# Point defects in crystals that contain selenium: maximum shift of a host atom and outward shift of the neighbours

This screening covers 10 point defects in crystals that contain selenium. For each crystal, the maximum shift of a host atom and outward shift of the neighbours were computed at the Stillinger-Weber level using LAMMPS 22 Jul 2025.

| crystal | crystal structure | defect | max. shift of a host atom (Å) | mean outward shift of neighbours (Å) |
|---|---|---|---|---|
| Mo3Se2S4 | – | S-on-Se antisite, sheet, cell of 36 atoms | 0.04 | 0.0 |
| ZnCdSe2 | P-4m2 | Cd vacancy, cell of 31 atoms | 0.49 | -0.5 |
| ZnHgSeS | R3m | Se vacancy, cell of 27 atoms | 2.49 | -0.6 |
| Cd6SeS5 | P3m1 | Se-on-S antisite (site 5 of 5), cell of 36 atoms | 0.06 | 0.1 |
| Cd5Hg2Te6Se | Imm2 | Cd-on-Hg antisite, cell of 28 atoms | 0.01 | 0.0 |
| Cd2SeS | R3m | S-on-Se antisite (site 2 of 2), cell of 32 atoms | 0.06 | -0.1 |
| Zn3Hg2Se5 | R3m | Zn-on-Hg antisite (site 2 of 2), cell of 30 atoms | 0.15 | -0.1 |
| CdHg2Se3 | P3m1 | Hg-on-Se antisite (next to 4 Hg), cell of 24 atoms | 0.43 | 0.3 |
| Zn5Se2S3 | R3m | S-on-Se antisite (site 1 of 2), cell of 30 atoms | 0.09 | -0.1 |
| Zn3Cd2SeS4 | R3m | Zn vacancy (next to 4 S), cell of 39 atoms | 0.62 | -0.2 |

The outward shift of the neighbours generally decreases with increasing maximum shift of a host atom. This holds for most, though not necessarily all, of the crystals. The trend does not hold for the Hg-on-Se antisite in CdHg2Se3 and the S-on-Se antisite in Cd2SeS. The Hg-on-Se antisite in CdHg2Se3 has a larger maximum shift of a host atom than the S-on-Se antisite in Cd2SeS (0.43 Å and 0.06 Å). Its outward shift of the neighbours of 0.3 Å is still larger than the -0.1 Å of the S-on-Se antisite in Cd2SeS. 5 crystals in the table contain zinc. Their mean maximum shift of a host atom is 0.77 Å. The remaining crystals average 0.12 Å.